### Data for crystals of three elements: transverse speed of sound, Young's modulus, bulk modulus and mean nearest-neighbour distance

For each of 10 crystals of three elements, the table gives the transverse speed of sound, Young's modulus, bulk modulus and mean nearest-neighbour distance as calculated with SevenNet-0 in SevenNet.

| crystal | transverse speed of sound (km/s) | Young's modulus (GPa) | bulk modulus (GPa) | mean nearest-neighbour distance (Å) |
|---|---|---|---|---|
| TiAl2Ir (I-4m2) | 1.3 | 42.9 | 171.2 | 2.76 |
| Ce2TeS2 (P-3m1) | 1.9 | 51.7 | 49.1 | 2.90 |
| Sn4As3P (Pm-3m) | 2.1 | 69.0 | 46.2 | 2.89 |
| YGaN2 (P-4m2) | 2.6 | 94.2 | 111.1 | 2.10 |
| TiTaW2 (Heusler) | 1.6 | 106.7 | 212.2 | 2.78 |
| Co3Ir5Mo8 (Fmm2) | 1.8 | 122.8 | 246.1 | 2.67 |
| Fe2NiPt (Cmmm) | 2.2 | 148.8 | 111.5 | 2.58 |
| TaCo6W (P4/mmm) | 2.4 | 199.8 | 254.8 | 2.56 |
| NbAl4C4 (P-3m1) | 4.7 | 224.1 | 177.2 | 2.03 |
| VMo2N3 (P-6m2) | 3.5 | 264.5 | 303.8 | 2.13 |

No crystal in the table exceeds NbAl4C4 in transverse speed of sound (4.7 km/s), and none falls below TiAl2Ir (1.3 km/s). A higher transverse speed of sound mostly goes with a smaller mean nearest-neighbour distance in these crystals.

An exception is Ce2TeS2: its transverse speed of sound is higher than that of TiAl2Ir (1.9 km/s against 1.3 km/s), yet its mean nearest-neighbour distance is larger (2.90 Å against 2.76 Å). Another exception concerns Sn4As3P and Co3Ir5Mo8. Although Sn4As3P has a higher transverse speed of sound than Co3Ir5Mo8 (2.1 km/s against 1.8 km/s), its mean nearest-neighbour distance is larger: 2.89 Å against 2.67 Å.